# Crystals of space group Imm2 that contain oxygen compared by lattice parameter c, lattice parameter b, Debye temperature and bulk modulus

Below are 8 crystals of space group Imm2 that contain oxygen with their lattice parameter c, lattice parameter b, Debye temperature and bulk modulus, all computed at the PET-OMat-S level using UPET.

| crystal | c (Å) | b (Å) | elastic Debye temperature (K) | bulk modulus (GPa) |
|---|---|---|---|---|
| NbVO4 | 9.03 | 6.338 | 345 | 104 |
| TaNbV2O8 | 6.17 | 6.714 | 545 | 201 |
| VMoSn2O8 | 6.40 | 6.661 | 542 | 195 |
| Hf2SiPbO8 | 6.30 | 6.782 | 439 | 187 |
| TaNbAl2O8 | 5.98 | 6.540 | 581 | 206 |
| Hf2SiSnO8 | 6.22 | 6.708 | 527 | 202 |
| CrOsW2O12 | 7.63 | 7.674 | 554 | 145 |
| TiWO4 | 8.89 | 6.330 | 299 | 114 |

In this set, the bulk modulus is highest for TaNbAl2O8 (206 GPa) and lowest for NbVO4 (104 GPa). Broadly, a higher bulk modulus goes with a smaller lattice parameter c in this set. Despite a bulk modulus of 195 GPa, higher than the 187 GPa of Hf2SiPbO8, VMoSn2O8 has a lattice parameter c of 6.40 Å, which is larger than the 6.30 Å of Hf2SiPbO8.